The change in volume per atom and distance to the site's neighbours of fluorine-doped crystals that contain oxygen compared

Here we look at 16 fluorine-doped crystals that contain oxygen. Their change in volume per atom and distance to the site's neighbours, given in the table, come from calculations with SevenNet-0 carried out in SevenNet 0.13.0.

```
crystal     crystal structure                     defect  change in volume (%)  mean distance to neighbours (Å)
Nb2O5                    Pbam  F-doped, cell of 28 atoms                  -4.1                           1.9301
BaSrTi2O6                P4mm  F-doped, cell of 40 atoms                  -0.7                           2.1461
Ba2HfTiO6                Amm2  F-doped, cell of 40 atoms                   0.2                           2.2691
GeSn3O8                  Pmmm  F-doped, cell of 24 atoms                   2.4                           2.1965
In2CdO4                spinel  F-doped, cell of 28 atoms                   1.6                           2.4089
Mg2TiGeO6                  R3  F-doped, cell of 40 atoms                   0.9                           2.1842
Ca6PtO8                 Fm-3m  F-doped, cell of 60 atoms                  -0.1                           2.4643
Ba2ZrTiO6                P4mm  F-doped, cell of 40 atoms                   0.8                           2.2564
TiNbPb2O6              P4/mmm  F-doped, cell of 30 atoms                   1.5                           2.1726
ZrTiPb2O6                Pmm2  F-doped, cell of 30 atoms                   0.6                           2.4681
ZnCdO2                   P3m1  F-doped, cell of 32 atoms                   1.5                           2.2642
GeO2                 P4_2/mnm  F-doped, cell of 24 atoms                   2.4                           2.0922
Zn2Al3GaO8               R-3m  F-doped, cell of 28 atoms                   2.2                           2.1494
Nb4O5                P4_2/nmc  F-doped, cell of 36 atoms                   0.8                           2.3621
Zn2BiSbO6                 R-3  F-doped, cell of 30 atoms                   1.7                           2.1851
Si3GeO8                  Cmmm  F-doped, cell of 48 atoms                   0.7                           1.9887
```

A similar distance to the site's neighbours does not guarantee a similar change in volume per atom. For F-doped BaSrTi2O6 and F-doped Zn2Al3GaO8 the distance to the site's neighbours is 2.1461 Å and 2.1494 Å, but the change in volume per atom is -0.7 % and 2.2 %. No clear connection between the distance to the site's neighbours and the change in volume per atom can be read from these values.